Crystals of space group P6_3/mmc that contain boron compared by density and mean nearest-neighbour distance

Each row is one of 8 crystals of space group P6_3/mmc that contain boron, with its calculated density and mean nearest-neighbour distance. The method was SevenNet-0, and the program was SevenNet. A calculation like this says nothing about synthesis. Some of these crystals exist only on paper.

```
crystal  density (g/cm³)  mean nearest-neighbour distance (Å)
Pb3BPO3            7.939                                2.064
Sr3BPO3            3.735                                2.069
WB2               12.259                                1.943
TaB2              11.364                                1.951
MoB2               7.037                                1.943
VB2                4.699                                1.909
AgB                7.715                                2.035
Ca3BPO3            2.604                                1.969
```

WB2 has the highest density in the table, 12.259 g/cm³. Ca3BPO3 has the lowest density, 2.604 g/cm³. Across these rows, density and mean nearest-neighbour distance vary without a clear pattern.